Calculations with rVV10 in VASP 6.6.1 have given us the band gaps of 18 crystals that contain germanium, which are set out in the table below. We took the crystal structures as relaxed earlier with PBE. The mean atomic mass depends only on the formula, so it is not an outcome of the calculations.

| crystal | mean atomic mass (u) | band gap (eV) |
|---|---|---|
| Ni3PtSi2Ge2 (P4mm) | 71.6 | 0.00 |
| Si5Ge3 (P1) | 44.8 | 0.00 |
| GeC (Pm) | 42.3 | 0.00 |
| Ti3Co3Si2Ge (P-62m) | 49.9 | 0.00 |
| MnGe3Se2S2 (Imm2) | 61.9 | 0.00 |
| AlGeAsSe (P4/mmm) | 63.4 | 0.00 |
| Ge2Sb2Te5 (Cm) | 114.1 | 0.00 |
| Hf3Co3Si2Ge (P-62m) | 93.5 | 0.00 |
| Sr6SiGeO2 (Pmma) | 65.8 | 0.16 |
| SiGe3 (Cm) | 61.5 | 0.22 |
| Ge2Sb2S5 (Cm) | 61.0 | 0.42 |
| GeO2 (rutile) | 34.9 | 1.10 |
| HfSi2GeO8 (I-4m2) | 36.3 | 1.19 |
| SiGe2SnO8 (Pm) | 35.0 | 1.37 |
| SiGe3O8 (P2/m) | 31.2 | 1.80 |
| GeO2 (P6_222) | 34.9 | 2.66 |
| Si2GeN4 (P2_1/m) | 26.4 | 3.40 |
| GePbB2O6 (R-3) | 39.7 | 3.45 |

On the whole, crystals with a larger band gap tend to have a lower mean atomic mass, although the trend is not without exceptions. This tendency does not hold everywhere. Sr6SiGeO2 has a larger band gap than Si5Ge3 (0.16 eV against 0.00 eV), yet its mean atomic mass of 65.8 u is higher than the 44.8 u of Si5Ge3.